### Calculated defect formation energy and maximum gap near the Fermi level of point defects in crystals that contain indium

With PBEsol in VASP, the defect formation energy and maximum gap near the Fermi level were calculated for 10 point defects in crystals that contain indium, and the table collects the results.

```
crystal      crystal structure                                             defect  defect formation energy (eV)  max. gap near the Fermi level (eV)
AlGa2InO6                   R3          O vacancy (site 2 of 2), cell of 39 atoms                           5.0                                1.98
Zn2InCuSe4               I-42m                       Zn vacancy, cell of 31 atoms                           2.2                                0.47
Ga2In2SbP3                Cmm2                Sb-on-Ga antisite, cell of 32 atoms                           1.7                                0.30
NaInSe2                   R-3m                   H interstitial, cell of 29 atoms                           1.1                                0.99
In2CdSe4                 P-42m                In-on-Cd antisite, cell of 28 atoms                           0.7                                0.76
Al4GaInP6                 C222                  Li interstitial, cell of 25 atoms                           0.3                                1.42
Al2In3As2P3                R3m  Al-on-In antisite (site 1 of 3), cell of 30 atoms                          -0.7                                0.69
AlGaIn2P4                 P3m1  Al-on-In antisite (site 1 of 2), cell of 32 atoms                          -0.8                                0.85
ScInN2                    P3m1                Sc-on-In antisite, cell of 36 atoms                          -3.7                                1.69
AlInCu2O4                P-3m1                Al-on-In antisite, cell of 32 atoms                          -4.2                                0.89
```

In this table, the defect formation energy and the maximum gap near the Fermi level show no clear connection. The maximum gap near the Fermi level ranges from 0.30 eV for the Sb-on-Ga antisite in Ga2In2SbP3 to 1.98 eV for the O vacancy in AlGa2InO6.

Each defect is neutral, and its energy refers to exchange of atoms with the pure elements.